# Comparing crystals that contain silicon by density, volume per atom and formation energy

The table below lists the density, volume per atom and formation energy of 19 crystals that contain silicon, all calculated with r2SCAN in GPAW.

| crystal | density (g/cm³) | volume per atom (Å³) | formation energy (eV/atom) |
|---|---|---|---|
| SiO2 (rutile) | 4.2 | 7.87 | -2.80 |
| ZrIr2MoSi2 (Pmn2_1) | 11.6 | 15.02 | -0.88 |
| PdPtSi2 (Pmn2_1) | 9.9 | 15.02 | -0.59 |
| ZrHf3Si8 (Amm2) | 7.2 | 16.41 | -0.59 |
| CoNi4Pt2RuSi8 (Cm) | 8.0 | 13.03 | -0.52 |
| YTaSiGe (Pmc2_1) | 8.4 | 18.36 | -0.51 |
| SiSnSe4 (I-4) | 4.4 | 29.42 | -0.46 |
| Ti3TaSi4Ge4 (C2) | 6.7 | 14.98 | -0.42 |
| TaSiGe (Fdd2) | 10.1 | 15.47 | -0.27 |
| NbCo6Si2Ge4 (P-6m2) | 8.2 | 12.30 | -0.22 |
| PtSiPb (half-Heusler) | 11.3 | 21.15 | -0.05 |
| CdSiSbN (P3m1) | 5.4 | 21.07 | 0.04 |
| Zn2Si (antifluorite) | 5.3 | 16.57 | 0.11 |
| SiSn3 (R3m) | 5.1 | 31.05 | 0.11 |
| Si5Sn3 (Pmm2) | 4.1 | 25.13 | 0.15 |
| Si7C (Amm2) | 2.5 | 17.51 | 0.21 |
| SiSn (R-3m) | 4.5 | 27.07 | 0.25 |
| Al7Si7Ge2 (P3m1) | 2.5 | 22.42 | 0.28 |
| SiPb3 (P-4m2) | 7.6 | 35.44 | 0.31 |

A higher formation energy mostly comes with a larger volume per atom. The trend does not hold for Si7C and SiSnSe4. With 0.21 eV/atom against -0.46 eV/atom, Si7C is the one whose formation energy is higher, but its volume per atom is smaller (17.51 Å³ against 29.42 Å³). The same thing happens with NbCo6Si2Ge4 and ZrHf3Si8. With -0.22 eV/atom, NbCo6Si2Ge4 has the higher formation energy of the two (ZrHf3Si8 has -0.59 eV/atom), and still its volume per atom is smaller, at 12.30 Å³ against 16.41 Å³ for ZrHf3Si8.